Computed band gap, mean nearest-neighbour distance and surface energy for films that contain arsenic

All entries in the table come from PBEsol calculations in the unnamed code and give the band gap, mean nearest-neighbour distance and surface energy of 9 films that contain arsenic.

```json
[
  {"crystal": "Ga5As3P2(11-20)", "crystal structure": "R3m", "film": "3.9 Å", "band gap (eV)": 1.6, "mean nearest-neighbour distance (Å)": 2.3433, "surface energy (J/m²)": 0.6},
  {"crystal": "Ga2AsP(110)", "crystal structure": "I-42d", "film": "17.7 Å", "band gap (eV)": 0.9, "mean nearest-neighbour distance (Å)": 2.3697, "surface energy (J/m²)": 0.8},
  {"crystal": "RuAs2(010)", "crystal structure": "Pnnm", "film": "15.4 Å", "band gap (eV)": 0.2, "mean nearest-neighbour distance (Å)": 2.4089, "surface energy (J/m²)": 1.6},
  {"crystal": "AlGa4SbAs4(010)", "crystal structure": "Cm", "film": "8.1 Å", "band gap (eV)": 0.9, "mean nearest-neighbour distance (Å)": 2.4568, "surface energy (J/m²)": 0.7},
  {"crystal": "Ga3Sb2As(110)", "crystal structure": "Cmc2_1", "film": "12.4 Å", "band gap (eV)": 0.8, "mean nearest-neighbour distance (Å)": 2.5028, "surface energy (J/m²)": 0.5},
  {"crystal": "LaRu2As2(100)", "crystal structure": "I4/mmm", "film": "6.3 Å", "band gap (eV)": 0.0, "mean nearest-neighbour distance (Å)": 2.5297, "surface energy (J/m²)": 1.7},
  {"crystal": "HfMoAs4(010)", "crystal structure": "Cm", "film": "6.7 Å", "band gap (eV)": 0.0, "mean nearest-neighbour distance (Å)": 2.5349, "surface energy (J/m²)": 1.6},
  {"crystal": "LaAs2(001)", "crystal structure": "P2_1/c", "film": "5.1 Å", "band gap (eV)": 0.0, "mean nearest-neighbour distance (Å)": 2.6562, "surface energy (J/m²)": 1.0},
  {"crystal": "Ca3Ag3SbAs2(10-10)", "crystal structure": "P-62m", "film": "12.5 Å", "band gap (eV)": 0.0, "mean nearest-neighbour distance (Å)": 2.7657, "surface energy (J/m²)": 1.0}
]
```

The surface energy is usually lower where the band gap is larger. Exceptions exist. One is RuAs2(010), whose band gap of 0.2 eV is larger than the 0.0 eV of LaAs2(001), while its surface energy of 1.6 J/m² is higher than the 1.0 J/m² of LaAs2(001). The 4 crystals that contain gallium have a mean surface energy of 0.7 J/m², the others one of 1.4 J/m². Of all entries, LaRu2As2(100) has the highest surface energy, at 1.7 J/m², and Ga3Sb2As(110) the lowest surface energy, at 0.5 J/m².